Computed volume per atom, density and net spin moment per atom for a set of crystals that contain aluminium

Listed below are 10 crystals that contain aluminium together with their volume per atom, density and net spin moment per atom. Each value comes from a calculation with PBE in Quantum ESPRESSO 7.5.

```json
[
  {"crystal": "V3AlO6", "structure": "R3", "volume per atom (Å³)": 19.926, "density (g/cm³)": 2.30, "net moment per atom (μB)": 0.200},
  {"crystal": "Ti4Al7Co", "structure": "Pmmm", "volume per atom (Å³)": 15.415, "density (g/cm³)": 3.94, "net moment per atom (μB)": 0.117},
  {"crystal": "CrAl3O6", "structure": "R3", "volume per atom (Å³)": 9.097, "density (g/cm³)": 4.18, "net moment per atom (μB)": 0.300},
  {"crystal": "CrAlO3", "structure": "R3c", "volume per atom (Å³)": 9.364, "density (g/cm³)": 4.50, "net moment per atom (μB)": 0.600},
  {"crystal": "Mn2ZnAl", "structure": "P4/mmm", "volume per atom (Å³)": 13.325, "density (g/cm³)": 6.30, "net moment per atom (μB)": 1.318},
  {"crystal": "TiAl2BiO6", "structure": "R3", "volume per atom (Å³)": 10.608, "density (g/cm³)": 6.37, "net moment per atom (μB)": 0.100},
  {"crystal": "Mn2Al4NiHg", "structure": "Pmmm", "volume per atom (Å³)": 14.369, "density (g/cm³)": 6.89, "net moment per atom (μB)": 0.544},
  {"crystal": "AlCo3", "structure": "P-6m2", "volume per atom (Å³)": 11.590, "density (g/cm³)": 7.30, "net moment per atom (μB)": 1.042},
  {"crystal": "AlFeNiPt", "structure": "F-43m", "volume per atom (Å³)": 13.307, "density (g/cm³)": 10.50, "net moment per atom (μB)": 0.850},
  {"crystal": "AlCoIr2", "structure": "P-3m1", "volume per atom (Å³)": 13.636, "density (g/cm³)": 14.32, "net moment per atom (μB)": 0.000}
]
```

At the upper end of the net spin moment per atom values is Mn2ZnAl, with 1.318 μB. At the lower end is AlCoIr2, with 0.000 μB. Knowing the net spin moment per atom of a crystal in this table says little about its volume per atom.